## Table of gap between filled and empty levels and maximum atomic spin moment for point defects in crystals that contain oxygen

Calculations with PBE+U in GPAW were carried out for 6 point defects in crystals that contain oxygen, and the resulting gap between filled and empty levels and maximum atomic spin moment are collected below. All calculations were performed on structures relaxed with PBEsol.

| crystal | crystal structure | defect | gap between filled and empty levels (eV) | max. spin moment of an atom (μB) |
|---|---|---|---|---|
| InCuO2 | R-3m | Hg-doped, cell of 28 atoms | 0.00 | 0.2 |
| SrTiO3 | cubic perovskite | 25% V | 0.00 | 0.9 |
| Li4H8Br3ClO4 | Pm | 25% Ni | 1.55 | 1.0 |
| AlFeBi2O6 | R3 | Si-doped, cell of 40 atoms | 0.00 | 4.1 |
| MgZn4Cd3O8 | P3m1 | 25% Ni | 0.24 | 1.8 |
| CaFeSi2O6 | C2/c | 8.33% N | 1.13 | 4.0 |

No consistent tendency linking the maximum atomic spin moment to the gap between filled and empty levels is observed in the table. Of the crystals listed, Si-doped AlFeBi2O6 has the largest maximum atomic spin moment, at 4.1 μB, and Hg-doped InCuO2 the smallest, at 0.2 μB.